### Table of defect formation energy, maximum shift of a host atom, outward shift of the neighbours and density of states near the Fermi level for point defects in crystals that contain iron

I used VASP with PBE to calculate the defect formation energy, maximum shift of a host atom, outward shift of the neighbours and density of states near the Fermi level of 8 point defects in crystals that contain iron. The table collects the results.

```
crystal     crystal structure                                                defect  defect formation energy (eV)  max. shift of a host atom (Å)  mean outward shift of neighbours (Å)  DOS within 0.4 eV of the Fermi level (states/eV per atom)
Mg6CdFeO8              P4/mmm     Fe-on-Mg antisite (site 3 of 3), cell of 32 atoms                           3.5                          0.146                                 0.067                                                      0.184
AlFe2B2                  Cmmm                          Al vacancy, cell of 24 atoms                           2.3                          0.071                                -0.071                                                      0.474
Fe2Co2NiPt               P4mm                          Ni vacancy, cell of 23 atoms                           1.0                          0.079                                -0.044                                                      0.844
FeNiN                  P4/mmm                          Ni vacancy, cell of 23 atoms                           0.9                          0.083                                 0.004                                                      0.919
Fe3Co2Ni                 Cmmm                   Fe-on-Co antisite, cell of 24 atoms                           0.0                          0.014                                 0.002                                                      0.924
Fe                        bcc                          Fe vacancy, cell of 31 atoms                           2.3                          0.074                                -0.074                                                      1.000
FeCoNi                   I4mm                          Ni vacancy, cell of 26 atoms                           1.9                          0.062                                -0.026                                                      1.109
FeCo4                  I4/mmm  Co vacancy (next to 8 Co and 4 Fe), cell of 24 atoms                           1.8                          0.031                                -0.025                                                      1.126
```

In most pairs of crystals, the one with the larger maximum shift of a host atom has the lower density of states near the Fermi level. One deviation concerns the Ni vacancy in FeNiN and the Al vacancy in AlFe2B2: with 0.083 Å against 0.071 Å, the Ni vacancy in FeNiN has the larger maximum shift of a host atom, yet its density of states near the Fermi level, 0.919 states/eV per atom, is higher than the 0.474 states/eV per atom of the Al vacancy in AlFe2B2. The density of states near the Fermi level ranges from 0.184 states/eV per atom for the Fe-on-Mg antisite in Mg6CdFeO8 to 1.126 states/eV per atom for the Co vacancy in FeCo4. Separating out the 4 crystals that contain cobalt gives a mean density of states near the Fermi level of 1.001 states/eV per atom for them and 0.644 states/eV per atom for the rest. All defects are treated as neutral. Their energies refer to exchange of atoms with the pure elements.